Summary of densities of states near the Fermi level across crystals of space group Cmmm

For 7 crystals of space group Cmmm, the table lists densities of states near the Fermi level. These are calculated values, obtained with revPBE in GPAW. These calculations start from structures relaxed earlier with PBE. The mean atomic mass isn't a calculated result, of course: it follows directly from the formula.

```json
[
  {"crystal": "MnWO4", "DOS within 0.2 eV of the Fermi level (states/eV per atom)": 0.3, "mean atomic mass (u)": 50.46},
  {"crystal": "MnCrO4", "DOS within 0.2 eV of the Fermi level (states/eV per atom)": 0.3, "mean atomic mass (u)": 28.49},
  {"crystal": "HfTaO4", "DOS within 0.2 eV of the Fermi level (states/eV per atom)": 0.4, "mean atomic mass (u)": 70.57},
  {"crystal": "Ga3Ni5", "DOS within 0.2 eV of the Fermi level (states/eV per atom)": 0.5, "mean atomic mass (u)": 62.83},
  {"crystal": "TiSi", "DOS within 0.2 eV of the Fermi level (states/eV per atom)": 0.6, "mean atomic mass (u)": 37.98},
  {"crystal": "TiMo", "DOS within 0.2 eV of the Fermi level (states/eV per atom)": 1.2, "mean atomic mass (u)": 71.91},
  {"crystal": "TiTa3", "DOS within 0.2 eV of the Fermi level (states/eV per atom)": 1.7, "mean atomic mass (u)": 147.68}
]
```

HfTaO4 and TiMo have almost the same mean atomic mass (70.57 u and 71.91 u), but their density of states near the Fermi level differs clearly (0.4 states/eV per atom against 1.2 states/eV per atom). On the whole, crystals with a higher mean atomic mass also have a higher density of states near the Fermi level, though not without exceptions. HfTaO4 goes against this: its mean atomic mass is higher than that of TiSi (70.57 u against 37.98 u), yet its density of states near the Fermi level is lower (0.4 states/eV per atom against 0.6 states/eV per atom). The mean density of states near the Fermi level is 1.2 states/eV per atom for the 3 crystals that contain titanium and 0.4 states/eV per atom for all the others.